Calculated here with PBEsol in CP2K: effective electron mass and minimum direct gap of 17 crystals that contain oxygen, one row per crystal. No relaxation was part of these runs. The structures had already been relaxed with r2SCAN. The column for mean atomic mass is fixed by each formula and was not calculated.

| crystal | mean atomic mass (u) | electron mass (mₑ) | minimum direct gap (eV) |
|---|---|---|---|
| Hf3SnO8 (Amm2) | 65 | 0.522 | 3.08 |
| ZrGeO4 (P2_1/c) | 38 | 0.505 | 2.45 |
| Na2NiO2 (Immm) | 27 | 1.130 | 1.01 |
| BaSrHfSnO6 (P4/mmm) | 62 | 0.349 | 2.20 |
| BaSrCa2Sb2O (I4mm) | 81 | 0.121 | 0.53 |
| HfGeO4 (P2_1/c) | 53 | 0.418 | 2.54 |
| SrCaHf2O6 (I-42m) | 58 | 0.782 | 4.23 |
| BaSr2Zr3O9 (P4/mmm) | 49 | 0.465 | 3.46 |
| ZrHfSi2O8 (Cm) | 38 | 2.003 | 4.45 |
| GaPbBO4 (Pnma) | 50 | 0.704 | 3.23 |
| HfGeO4 (P321) | 53 | 0.646 | 3.89 |
| KLiNb2O6 (R3m) | 33 | 0.828 | 2.55 |
| HfPbBi2O6 (Pmm2) | 90 | 0.602 | 1.05 |
| ZnSi2SnO6 (C2/c) | 34 | 1.098 | 3.28 |
| ZrHf2GeO8 (C2/m) | 54 | 0.618 | 2.28 |
| CsKNb2O6 (R3m) | 45 | 1.408 | 2.81 |
| SiP12O20 (I23) | 22 | 0.948 | 3.44 |

There is a general tendency for a larger effective electron mass to come with a lower mean atomic mass. Compared with ZrGeO4, SrCaHf2O6 has a larger effective electron mass, 0.782 mₑ against 0.505 mₑ, and nevertheless a higher mean atomic mass, 58 u against 38 u. A further pair goes against the trend as well. Compared with SiP12O20, ZrHfSi2O8 has the larger effective electron mass, 2.003 mₑ against 0.948 mₑ, but its mean atomic mass, at 38 u, is higher than the 22 u of SiP12O20.